# Computed lattice parameter c and elastic constant C11 across crystals of space group P3m1 that contain iodine

The table below lists the lattice parameter c and elastic constant C11 of 10 crystals of space group P3m1 that contain iodine, calculated with PET-OMat-S in UPET 0.3.1.

```
crystal   c (Å)  C11 (GPa)
Co2IN    6.2809      119.8
MnNiPI   6.6041       66.9
CoNiPI   6.6826       88.5
Zn2AsI   7.0014       70.6
MnZnPI   7.0493       37.9
MnCdPI   7.1792       54.9
Mg2AsI   7.2695       76.7
CuAuI2   7.3665       44.7
Ca2SbI   8.1690       42.1
Ba2SbI   9.2127       27.6
```

By and large, elastic constant C11 decreases as lattice parameter c increases across these crystals. Against the tendency, Mg2AsI shows a larger lattice parameter c than MnNiPI (7.2695 Å vs. 6.6041 Å), while its elastic constant C11 is higher (76.7 GPa vs. 66.9 GPa).